## Calculated outward shift of the neighbours, defect formation energy and density of states near the Fermi level of point defects in crystals that contain silicon

Calculated values of the outward shift of the neighbours, defect formation energy and density of states near the Fermi level for 13 point defects in crystals that contain silicon are summarized below. The calculations used PBE as implemented in VASP.

| crystal | crystal structure | defect | mean outward shift of neighbours (Å) | defect formation energy (eV) | DOS within 0.4 eV of the Fermi level (states/eV per atom) |
|---|---|---|---|---|---|
| Si2GeC | R3m | C-on-Ge antisite, +0.5% biaxial strain in the (0001) plane, cell of 28 atoms | -0.32 | -0.85 | 0.17 |
| TiNiSi4 | R-3m | Ni-on-Si antisite (10-fold site), cell of 24 atoms | -0.02 | -0.34 | 0.38 |
| Si4Ge2SnC3 | P3m1 | C vacancy (site 2 of 3), cell of 29 atoms | -0.20 | -0.04 | 0.21 |
| SiGeSn2 | R3m | Sn vacancy (next to 1 Si and 3 Sn), cell of 27 atoms | -0.54 | 0.42 | 0.27 |
| ScTaRu2Si2 | Pmn2_1 | Ru-on-Ta antisite, cell of 24 atoms | -0.03 | 0.71 | 0.57 |
| Si3GeSn2 | Imm2 | Sn vacancy (next to 2 Si and 2 Sn), cell of 29 atoms | -0.45 | 0.85 | 0.16 |
| HfTi2TaSi8 | Pm | Si vacancy (site 3 of 8), cell of 23 atoms | -0.02 | 0.94 | 0.31 |
| WSiGe | I4mm | Si vacancy, cell of 26 atoms | -0.01 | 1.65 | 0.36 |
| TaSi2 | P6_222 | Ta vacancy, cell of 26 atoms | -0.08 | 1.96 | 0.30 |
| TaW2MoSi8 | P2/m | Si vacancy (next to 1 Mo, 5 Si, 2 Ta and 2 W), cell of 23 atoms | 0.00 | 2.81 | 0.37 |
| YNbSi4 | Amm2 | Si-on-Nb antisite, cell of 30 atoms | -0.02 | 3.40 | 0.31 |
| Ta3Si4Ge2 | C2 | Ge-on-Ta antisite (10-fold site), cell of 27 atoms | 0.04 | 3.99 | 0.33 |
| Pt2Si | I4/mmm | Pt-on-Si antisite, cell of 24 atoms | 0.12 | 4.58 | 0.40 |

Of all entries, the Pt-on-Si antisite in Pt2Si shows the largest outward shift of the neighbours and the Sn vacancy in SiGeSn2 the smallest, at 0.12 Å and -0.54 Å respectively. Crystals with a higher density of states near the Fermi level tend to have a larger outward shift of the neighbours as well, although the trend is not strict. An example that departs from the trend is the Ru-on-Ta antisite in ScTaRu2Si2. Its density of states near the Fermi level of 0.57 states/eV per atom lies above the 0.33 states/eV per atom of the Ge-on-Ta antisite in Ta3Si4Ge2, yet its outward shift of the neighbours is smaller: -0.03 Å against 0.04 Å. A mean outward shift of the neighbours of -0.40 Å is found for the 3 crystals that contain tin, compared with -0.03 Å for the rest.